**Gap between filled and empty levels, distance to the site's neighbours and change in volume per atom of point defects in crystals that contain strontium**

This entry holds the gap between filled and empty levels, distance to the site's neighbours and change in volume per atom of 8 point defects in crystals that contain strontium, as calculated with r2SCAN in the unnamed code.

| crystal | crystal structure | defect | gap between filled and empty levels (eV) | mean distance to neighbours (Å) | change in volume (%) |
|---|---|---|---|---|---|
| Sr3SnO | Pm-3m | Sb-doped, cell of 35 atoms | 0.0 | 3.662 | −0.36 |
| Sr3SiO | Imma | Sn-doped, cell of 40 atoms | 0.4 | 3.619 | 0.85 |
| SrSnS3 | Pnma | Pb-doped, cell of 40 atoms | 0.6 | 2.682 | 0.57 |
| Sr2TiO4 | I4/mmm | 2.78% Se | 2.1 | 2.535 | 2.41 |
| SrSnO3 | Imma | 16.7% P | 0.0 | 2.505 | 15.31 |
| SrWO4 | I4_1/a | 25% Lu | 0.1 | 2.372 | −6.15 |
| SrTa2O6 | P4/mmm | Hf-doped, cell of 36 atoms | 0.0 | 2.068 | 1.43 |
| BaSr2Ti3O9 | P-3m1 | V-doped, cell of 45 atoms | 0.0 | 1.932 | −0.55 |

The largest change in volume per atom in the table belongs to SrSnO3 with 16.7% P (15.31 %), the smallest to SrWO4 with 25% Lu (−6.15 %). Change in volume per atom and distance to the site's neighbours do not appear to be connected in any clear way here.